### Calculated ionisation energy, minimum direct gap and electron affinity for films with (100) faces

Listed below are ionisation energy, minimum direct gap and electron affinity of 9 films with (100) faces. All values were calculated with WC using Quantum ESPRESSO. Before these calculations, all structures had been relaxed with PBE.

```
crystal         crystal structure                    film  ionisation energy (eV)  minimum direct gap (eV)  electron affinity (eV)
GeO2(100)                  rutile                   6.7 Å                    8.46                      2.1                   6.343
Zr3Sn2O10(100)                  –  9 Å, Sn at the surface                    5.81                      0.8                   5.229
TiSiO4(100)                  Cmmm                   6.3 Å                    7.80                      3.3                   4.715
Zr3Ti2O10(100)                  –  9 Å, Ti at the surface                    6.02                      1.7                   4.330
In2AsP(100)                Pmn2_1                   8.6 Å                    5.06                      1.0                   4.112
Cd2HgTe3(100)               I-4m2                   7.1 Å                    5.18                      1.1                   4.080
Pb2SeS(100)                  Pmmn                   8.6 Å                    4.71                      1.3                   3.499
ZrO2(100)                       –  9 Å, Zr at the surface                    5.09                      3.1                   2.190
Zr3Hf2O10(100)                  –  9 Å, Hf at the surface                    5.10                      3.3                   2.000
```

GeO2(100) has the largest electron affinity in the table, 6.343 eV. The smallest belongs to Zr3Hf2O10(100), with 2.000 eV. Where the electron affinity is larger, the ionisation energy is mostly higher too. An exception is In2AsP(100). Its electron affinity, 4.112 eV, is larger than that of Zr3Hf2O10(100), 2.000 eV, but its ionisation energy, 5.06 eV, is lower than the 5.10 eV of Zr3Hf2O10(100).